Crystals of space group I-4: calculated band gaps

Below are 11 crystals of space group I-4 with their band gaps, as calculated using the unnamed plane-wave code with HSEsol. All geometries come from an earlier relaxation with PBE. The mean atomic mass is not a calculated result. It follows directly from the formula.

| crystal | mean atomic mass (u) | band gap (eV) |
|---|---|---|
| ScPO4 | 23.32 | 6.8 |
| ZrTiSi2O8 | 26.94 | 4.0 |
| ZrHfSi2O8 | 37.82 | 6.0 |
| AlGaIn2N4 | 47.80 | 1.9 |
| ScGaIn2N4 | 50.04 | 2.4 |
| Ag2ReTcO8 | 52.25 | 3.4 |
| BaSrRuPbO6 | 62.92 | 0.0 |
| Cu2HgSnS4 | 71.83 | 0.5 |
| Ga2CdSe4 | 81.11 | 2.1 |
| KIn2AgSe4 | 86.56 | 1.3 |
| GaInCdSe4 | 87.55 | 1.8 |

At the top of the band gap range sits ScPO4 with 6.8 eV. At the bottom is BaSrRuPbO6 with 0.0 eV. Crystals with a higher mean atomic mass mostly have a smaller band gap, though not in every case.

One exception: GaInCdSe4 has the higher mean atomic mass (87.55 u against 62.92 u for BaSrRuPbO6), yet its band gap (1.8 eV) is larger than that of BaSrRuPbO6 (0.0 eV). Of the crystals in the table, 5 contain oxygen. Their mean band gap is 4.0 eV, compared with 1.7 eV for the remainder.